## Volume per atom, formation energy, density and band gap of crystals that contain oxygen, calculated values

Here are the calculated volume per atom, formation energy, density and band gap for 9 crystals that contain oxygen, obtained with PBEsol in the unnamed plane-wave code.

| crystal | structure | volume per atom (Å³) | formation energy (eV/atom) | density (g/cm³) | band gap (eV) |
|---|---|---|---|---|---|
| CaIrO3 | Cmcm | 11.13 | -1.774 | 8.4 | 0.00 |
| ZnCdO2 | R3m | 13.78 | -1.188 | 6.3 | 0.00 |
| W3MoO12 | P4 | 13.51 | -2.140 | 6.4 | 0.73 |
| ScBi3Se2O4 | Amm2 | 17.41 | -1.482 | 8.5 | 1.30 |
| SrTi2PbO6 | Amm2 | 12.06 | -2.817 | 6.7 | 2.24 |
| TaGaO4 | P2/c | 10.61 | -2.502 | 8.2 | 3.51 |
| Sr2CaHf3O9 | P4/mmm | 13.73 | -3.336 | 7.2 | 3.70 |
| ZrO2 | Pca2_1 | 11.22 | -3.507 | 6.1 | 3.86 |
| ZrGeO4 | I4_1/amd | 11.74 | -2.616 | 5.4 | 4.27 |

As a tendency, a higher formation energy goes with a smaller band gap. Compare ZrGeO4 with Sr2CaHf3O9: formation energy -2.616 eV/atom against -3.336 eV/atom, band gap 4.27 eV against 3.70 eV. The formation energy of ZrGeO4 is higher, and still its band gap is larger. The formation energy ranges from -3.507 eV/atom for ZrO2 to -1.188 eV/atom for ZnCdO2.